### Calculated minimum direct gaps of crystals of three elements

For 8 crystals of three elements we calculated the minimum direct gaps with RPBE, using GPAW 26.7.0, and collected the results in the table below. The atomic positions and cell shapes were taken from a prior relaxation with LDA. Keep in mind that the mean atomic mass is fixed by the formula alone and is not a calculated result.

```
crystal   structure  mean atomic mass (u)  minimum direct gap (eV)
SnSiO4           C2                  35.1                      3.3
ScTaO4        P-4m2                  48.3                      3.1
TaNbN2         Imm2                  75.5                      0.7
Pb2SeS         R-3m                 131.4                      0.2
CsTlF3        Fm-3m                  78.9                      2.3
Cs4BrCl3       Pmmm                  89.7                      5.0
CeFe4P12       Im-3                  43.2                      0.5
ScInN2         Pmmn                  46.9                      2.1
```

Cs4BrCl3 has the largest minimum direct gap in the table, at 5.0 eV. The smallest minimum direct gap belongs to Pb2SeS, at 0.2 eV. Knowing the mean atomic mass of a crystal in this table tells you little about its minimum direct gap.